### Band gap and ionisation energy of films with (111) faces from calculation

The band gap and ionisation energy in this table belong to 10 films with (111) faces and result from calculations with PBEsol in VASP.

| crystal | crystal structure | film | band gap (eV) | ionisation energy (eV) |
|---|---|---|---|---|
| Sn(111) | diamond | 7.5 Å, H-capped | 0.3 | 4.7 |
| Ge4H(111) | – | 13 Å, H-capped, H at the surface | 0.3 | 4.4 |
| Ag2O(111) | Pn-3m | 8.2 Å | 0.6 | 5.1 |
| Cu2O(111) | Pn-3m | 7.4 Å | 0.6 | 4.9 |
| Si(111) | diamond | 9.5 Å, H-capped | 1.0 | 4.8 |
| Na2O(111) | antifluorite | 9.6 Å | 1.6 | 3.1 |
| CeO2(111) | fluorite | 6.2 Å | 1.9 | 6.3 |
| C(111) | diamond | 8.2 Å, H-capped | 2.9 | 3.7 |
| Li2O(111) | – | 13 Å, Li at the surface | 3.0 | 3.9 |
| Mg2OsH6(111) | Fm-3m | 15.3 Å | 3.2 | 5.2 |

CeO2(111) has the highest ionisation energy in the table, 6.3 eV, and Na2O(111) has the lowest, 3.1 eV. In this table the ionisation energy does not follow the band gap in any clear way.